The ionisation energy, electron affinity and band gap shown below were not measured but calculated, with PBEsol in Quantum ESPRESSO, for 9 films with (110) faces. For these calculations we started from crystal structures that had been relaxed with PBE.

| crystal | crystal structure | film | ionisation energy (eV) | electron affinity (eV) | band gap (eV) |
|---|---|---|---|---|---|
| C(110) | diamond | 11.4 Å, H-capped | 3.06 | 0.99 | 2.07 |
| Y2Si2O7(110) | C2/m | 16.3 Å | 6.35 | 2.14 | 4.21 |
| MgO(110) | zinc blende | 4.9 Å | 5.25 | 2.78 | 2.48 |
| BN(110) | zinc blende | 12.8 Å | 6.71 | 4.30 | 2.41 |
| InP(110) | zinc blende | 16.9 Å | 5.18 | 4.35 | 0.83 |
| HgTe(110) | zinc blende | 9.4 Å | 5.02 | 4.44 | 0.57 |
| InCuSe2(110) | I-42d | 8.3 Å | 5.06 | 4.49 | 0.58 |
| AlP(110) | zinc blende | 17.5 Å | 5.70 | 4.62 | 1.08 |
| HgSe(110) | zinc blende | 11.1 Å | 5.34 | 5.08 | 0.25 |

There is a clear inverse trend between the electron affinity and the band gap. On the whole, the crystals with a larger electron affinity show a smaller band gap. An exception can be found in MgO(110) and C(110). With 2.78 eV, MgO(110) has a larger electron affinity than C(110) with 0.99 eV, yet its band gap (2.48 eV) is larger than the band gap of C(110) (2.07 eV). If we sort the table by electron affinity, HgSe(110) comes out on top with 5.08 eV, and C(110) sits at the bottom with 0.99 eV.